The band gaps shown for the following 8 crystals of four elements were obtained by calculation, with r2SCAN as the method and the unnamed code as the code. All geometries had been relaxed with PBE prior to the calculations reported here. The column for mean atomic mass needs no calculation, since the formula determines it. Some of these crystals exist only on paper, and calculations of this kind do not show which of them can be made.

```
crystal       structure  band gap (eV)  mean atomic mass (u)
NaCaAsO4           Pnma           4.27                    29
Li2TaNbO6           R-3           3.22                    38
RbKNiO2            Cmcm           1.78                    43
ZrHfTiN3           Imm2           0.00                    60
NiPdSiGe         P2_1/m           0.00                    66
In3Ag2Au3Pd4       Imm2           0.00                   131
Pb4Te2SeS          Pmm2           0.74                   149
In2CuAu6Pd         P3m1           0.00                   158
```

As a rule, the mean atomic mass is lower where the band gap is larger, though the trend is not strict. Compare Pb4Te2SeS with ZrHfTiN3: the band gap is 0.74 eV for Pb4Te2SeS and 0.00 eV for ZrHfTiN3, so Pb4Te2SeS has the larger band gap. Its mean atomic mass, however, is higher, 149 u against 60 u. On average, the band gap is 3.09 eV for the 3 crystals that contain oxygen, and 0.15 eV for the rest.